### Results for crystals that contain gallium: transverse speed of sound and shear modulus

The values in this table come from r2SCAN calculations in the unnamed plane-wave code and cover the transverse speed of sound and shear modulus of 7 crystals that contain gallium.

```json
[
  {"crystal": "AlGa2In3As6", "structure": "C222", "transverse speed of sound (km/s)": 2.63, "shear modulus (GPa)": 36},
  {"crystal": "Ga4In2As3P3", "structure": "P1", "transverse speed of sound (km/s)": 2.98, "shear modulus (GPa)": 44},
  {"crystal": "GaIn3Sb2As2", "structure": "Fmm2", "transverse speed of sound (km/s)": 2.22, "shear modulus (GPa)": 27},
  {"crystal": "GaIn3As2P2", "structure": "Pm", "transverse speed of sound (km/s)": 2.60, "shear modulus (GPa)": 34},
  {"crystal": "AlGaIn4N6", "structure": "P3m1", "transverse speed of sound (km/s)": 3.24, "shear modulus (GPa)": 66},
  {"crystal": "GaAlAs2", "structure": "P-4m2", "transverse speed of sound (km/s)": 3.21, "shear modulus (GPa)": 46},
  {"crystal": "GaIn2P3", "structure": "P3m1", "transverse speed of sound (km/s)": 2.94, "shear modulus (GPa)": 39}
]
```

Sorting the crystals by transverse speed of sound gives exactly the same order as sorting them by shear modulus, with no exception. The highest shear modulus belongs to AlGaIn4N6 (66 GPa), the lowest to GaIn3Sb2As2 (27 GPa). The transverse speed of sound hardly separates AlGaIn4N6 (3.24 km/s) from GaAlAs2 (3.21 km/s), while the shear modulus does: 66 GPa against 46 GPa.